Point defects in crystals that contain tellurium: calculated gap between filled and empty levels, defect formation energy and outward shift of the neighbours

This table collects the gap between filled and empty levels, defect formation energy and outward shift of the neighbours of 12 point defects in crystals that contain tellurium. Each value was calculated in the unnamed code with r2SCAN+D3(BJ)-ATM.

| crystal | crystal structure | defect | gap between filled and empty levels (eV) | defect formation energy (eV) | mean outward shift of neighbours (Å) |
|---|---|---|---|---|---|
| CdHg2Te2Se | P3m1 | Cd vacancy, cell of 23 atoms | 0.00 | 2.62 | -0.14 |
| CaTe | rock salt | Ca vacancy, cell of 31 atoms | 0.00 | 2.27 | 0.02 |
| Zn3TeO6 | R3 | Te vacancy, cell of 39 atoms | 0.00 | 12.26 | 0.24 |
| YBiTeO2 | I4mm | Bi vacancy, cell of 24 atoms | 0.00 | 3.27 | 0.22 |
| Ga2Ag2Te3S | C2 | Ga vacancy, cell of 31 atoms | 0.00 | 2.94 | -0.19 |
| MgTe | rock salt | Mg vacancy, cell of 53 atoms | 0.00 | 1.25 | 0.06 |
| W2Mo2TeSe7 | P3m1 | W vacancy (site 2 of 2), cell of 35 atoms | 0.00 | 5.06 | 0.03 |
| Mg2Zn4Te5Se | P3m1 | Zn-on-Te antisite (site 5 of 5), cell of 36 atoms | 0.00 | 4.14 | -0.07 |
| W2Mo2TeS7 | P3m1 | Mo-on-W antisite (next to 6 S), cell of 36 atoms | 0.05 | -0.23 | 0.00 |
| Cd2Hg2Te3Se | R3m | Te-on-Hg antisite (next to 3 Se and 1 Te), cell of 32 atoms | 0.19 | 1.68 | 0.08 |
| Zn2Cd3Te3S2 | R3m | S vacancy (next to 3 Cd and 1 Zn), cell of 29 atoms | 0.75 | 3.47 | -0.24 |
| Mo4TeSe4S3 | Cm | Se-on-S antisite (site 3 of 3), cell of 24 atoms | 0.86 | 0.50 | 0.02 |

Among these crystals, the Te vacancy in Zn3TeO6 has the largest outward shift of the neighbours, at 0.24 Å, and the S vacancy in Zn2Cd3Te3S2 the smallest, at -0.24 Å. Here the outward shift of the neighbours varies without clear regard to the gap between filled and empty levels. The mean outward shift of the neighbours is -0.10 Å among the 4 crystals that contain sulfur and 0.05 Å among the others. All defects are treated as neutral, with energies given for atoms exchanged with the pure elements.